The table lists the maximum atomic spin moment and gap between filled and empty levels of 13 point defects in crystals that contain arsenic, calculated with HSE06 in VASP 6.6.1. A relaxation with PBEsol provides the crystal structures used here.

| crystal | crystal structure | defect | max. spin moment of an atom (μB) | gap between filled and empty levels (eV) |
|---|---|---|---|---|
| KCrAs2S7 | C2 | Te-doped, cell of 33 atoms | 2.95 | 2.0 |
| Al4AsP3 | I-42m | Sn-doped, −0.5% biaxial strain in the (001) plane, cell of 32 atoms | 0.40 | 0.0 |
| K4ZnAsP | R3m | Li-doped, cell of 28 atoms | 0.22 | 0.5 |
| Al2GaAs3 | P3m1 | As vacancy (next to 3 Al and 1 Ga), +1% biaxial strain in the (0001) plane, cell of 53 atoms | 0.18 | 0.2 |
| Al4SbAs3 | P-42m | Al-on-As antisite (site 2 of 2), +1.5% biaxial strain in the (001) plane, cell of 64 atoms | 0.15 | 0.7 |
| Sr3AsCl3 | Pm-3m | H interstitial, cell of 29 atoms | 0.15 | 1.0 |
| Al2Ga2InAs5 | R3m | As vacancy (next to 1 Ga and 3 In), cell of 29 atoms | 0.13 | 0.0 |
| Mg2HfSiAs4 | I-4 | In-doped, cell of 32 atoms | 0.11 | 0.0 |
| Al6SbAs5 | P31m | As vacancy (site 1 of 2), cell of 35 atoms | 0.10 | 0.0 |
| ScAl2Ga3As6 | P31m | Ti-doped, cell of 36 atoms | 0.04 | 0.2 |
| Al2AsP | P-4m2 | As vacancy, cell of 63 atoms | 0.04 | 0.6 |
| AsI3 | – | Cd-doped, sheet, cell of 32 atoms | 0.04 | 0.1 |
| In4Sb3As | P-43m | As-on-In antisite, cell of 32 atoms | 0.00 | 0.6 |

The gap between filled and empty levels and the maximum atomic spin moment show no clear relation in this table.